Calculated electron affinity and ionisation energy of sheets that contain tin

The table covers 6 sheets that contain tin. Their electron affinity and ionisation energy were obtained from calculations with PBE in CP2K. The crystal structures had been relaxed beforehand with PBEsol.

| crystal | electron affinity (eV) | ionisation energy (eV) |
|---|---|---|
| Hf3SnS8 | 6.54 | 6.7 |
| HfSnSeS3 | 6.40 | 6.5 |
| Sn2SeS3 | 5.35 | 6.3 |
| Pt3SnS8 | 4.79 | 6.2 |
| Hf3SnSe7S | 5.61 | 5.8 |
| Sn2TeSe | 3.34 | 4.0 |

- Of all entries, the ionisation energy is highest for Hf3SnS8, at 6.7 eV, and lowest for Sn2TeSe, at 4.0 eV.
- A larger electron affinity mostly goes with a higher ionisation energy.
- The trend does not hold for Hf3SnSe7S compared with Sn2SeS3. With an electron affinity of 5.61 eV against 5.35 eV, Hf3SnSe7S still has the lower ionisation energy, 5.8 eV against 6.3 eV.
- The 3 crystals that contain hafnium have a mean ionisation energy of 6.3 eV. For the others, the mean is 5.5 eV.